Listed below are volume per atom, formation energy and density of states near the Fermi level for 13 crystals that contain tantalum. None of the values is measured, since all come from TM calculations in VASP 6.6.1.

| crystal | volume per atom (Å³) | formation energy (eV/atom) | DOS within 0.2 eV of the Fermi level (states/eV per atom) |
|---|---|---|---|
| YTaN2 (P6_3/mmc) | 12.0 | -1.565 | 0.04 |
| TaNbN2 (Pmm2) | 10.8 | -1.276 | 0.05 |
| TaV2N3 (R32) | 9.4 | -1.263 | 0.08 |
| ZrTa3C4 (Pm-3m) | 11.4 | -0.780 | 0.28 |
| TaSiGe (F222) | 15.1 | -0.471 | 0.34 |
| Ta2WMoN4 (Pmm2) | 10.5 | -0.756 | 0.40 |
| TiTaSi4 (Amm2) | 14.2 | -0.588 | 0.43 |
| TaW2N3 (R32) | 10.4 | -0.510 | 0.47 |
| TiTaSi (P4/nmm) | 16.4 | -0.590 | 0.57 |
| Ta2Al3Co (R-3m) | 14.4 | -0.420 | 0.78 |
| Ta6Si2Ge (P-62m) | 16.3 | -0.439 | 0.87 |
| TaAu (P4/nmm) | 17.3 | -0.053 | 1.01 |
| TaRu3 (Cu3Au type) | 14.5 | -0.179 | 1.11 |

The density of states near the Fermi level ranges from 0.04 states/eV per atom for YTaN2 to 1.11 states/eV per atom for TaRu3. Crystals with a higher density of states near the Fermi level tend to have a higher formation energy.

TiTaSi runs against this tendency when compared with TaSiGe. Its density of states near the Fermi level is higher, with 0.57 states/eV per atom as opposed to 0.34 states/eV per atom. Its formation energy, however, is lower, with -0.590 eV/atom as opposed to -0.471 eV/atom. The mean density of states near the Fermi level is 0.21 states/eV per atom over the 5 crystals that contain nitrogen. Over all other crystals it is 0.67 states/eV per atom.